Surface energy and mean nearest-neighbour distance for films with (110) faces that contain platinum

The table below lists the surface energy and mean nearest-neighbour distance of 12 films with (110) faces that contain platinum, calculated with MEAM in LAMMPS.

| crystal | crystal structure | film | surface energy (J/m²) | mean nearest-neighbour distance (Å) |
|---|---|---|---|---|
| AlPt(110) | CsCl type | 10.9 Å | 1.847 | 2.621 |
| Cu3Pt(110) | Pmmm | 6.5 Å | 1.403 | 2.526 |
| CoPt(110) | P4/mmm | 11.4 Å | 2.384 | 2.616 |
| Ni3Pt(110) | C2/m | 8.8 Å | 2.240 | 2.477 |
| FePt(110) | P4/mmm | 11.4 Å | 2.762 | 2.610 |
| Al2Pt(110) | antifluorite | 16.8 Å | 0.844 | 2.567 |
| Cu2Pt(110) | Immm | 10.9 Å | 1.490 | 2.565 |
| CuPt3(110) | Pmmm | 6.8 Å | 1.650 | 2.689 |
| VPt2(110) | Immm | 8.9 Å | 2.269 | 2.650 |
| CuPt(110) | P4/mmm | 9.8 Å | 2.008 | 2.630 |
| Pt(110) | fcc | 8.4 Å | 2.199 | 2.663 |
| NiPt(110) | P4/mmm | 5.7 Å | 2.180 | 2.586 |

No clear connection between mean nearest-neighbour distance and surface energy appears in these data.